Distance to the site's neighbours and change in volume per atom for arsenic-doped crystals that contain sulfur

Listed here are 10 arsenic-doped crystals that contain sulfur with their distance to the site's neighbours and change in volume per atom. I obtained every value from MACE-MPA-0+D3(BJ) calculations run in MACE 0.3.16.

| crystal | crystal structure | defect | mean distance to neighbours (Å) | change in volume (%) |
|---|---|---|---|---|
| Mo2TeSeS2 | P3m1 | As-doped, cell of 24 atoms | 2.54 | −1.10 |
| ZrSeS | P3m1 | As-doped, cell of 27 atoms | 2.73 | −0.16 |
| ZrTiSeS3 | P3m1 | As-doped, cell of 24 atoms | 2.53 | −0.09 |
| Mo2TeSe2S | P3m1 | As-doped, cell of 24 atoms | 2.57 | −0.06 |
| ZrHf2SeS5 | P3m1 | As-doped, cell of 36 atoms | 2.64 | 0.11 |
| Zr3Se4S2 | P-3m1 | As-doped, cell of 36 atoms | 2.67 | 0.20 |
| WMoSeS3 | P3m1 | As-doped, cell of 24 atoms | 2.55 | 0.24 |
| Ga2SeS | P3m1 | As-doped, cell of 48 atoms | 2.43 | 0.40 |
| WMoS4 | P-6m2 | As-doped, cell of 24 atoms | 2.55 | 0.81 |
| SnS2 | I4_1/amd | As-doped, cell of 24 atoms | 2.65 | 1.23 |

The distance to the site's neighbours is largest for As-doped ZrSeS and smallest for As-doped Ga2SeS. I see no clear relation between distance to the site's neighbours and change in volume per atom in this table. With distance to the site's neighbours values of 2.54 Å and 2.53 Å, As-doped Mo2TeSeS2 and As-doped ZrTiSeS3 are almost equal in this respect, yet their change in volume per atom differs clearly: −1.10 % against −0.09 %.